Table of volume per atom and density for elemental crystals

Listed here are 14 elemental crystals with their volume per atom and density, all calculated with LDA using GPAW 26.7.0.

<table>
<tr><th>crystal</th><th>volume per atom (Å³)</th><th>density (g/cm³)</th></tr>
<tr><td>Mg (Fm-3m)</td><td>26.46</td><td>1.52</td></tr>
<tr><td>Be (bcc)</td><td>7.54</td><td>1.99</td></tr>
<tr><td>Se (P3_121)</td><td>22.94</td><td>5.72</td></tr>
<tr><td>As (R-3m)</td><td>20.56</td><td>6.05</td></tr>
<tr><td>V (bcc)</td><td>12.55</td><td>6.74</td></tr>
<tr><td>Te (P3_121)</td><td>31.17</td><td>6.80</td></tr>
<tr><td>Sn (bcc)</td><td>25.56</td><td>7.71</td></tr>
<tr><td>Sb (fcc)</td><td>25.83</td><td>7.83</td></tr>
<tr><td>Yb (fcc)</td><td>35.41</td><td>8.12</td></tr>
<tr><td>Cd (bcc)</td><td>20.09</td><td>9.29</td></tr>
<tr><td>Rh (fcc)</td><td>13.28</td><td>12.87</td></tr>
<tr><td>Ru (hcp)</td><td>13.02</td><td>12.89</td></tr>
<tr><td>W (fcc)</td><td>15.67</td><td>19.48</td></tr>
<tr><td>Ir (fcc)</td><td>13.74</td><td>23.23</td></tr>
</table>

At 23.23 g/cm³, the density of Ir is the highest in the table. The density of Mg, at 1.52 g/cm³, is the lowest. Within this set of crystals, the density cannot be read off from the volume per atom. To obtain the density, the mean atomic mass (in u) is divided by the volume per atom (in Å³), and the result is multiplied by 1.6605 to convert it to g/cm³.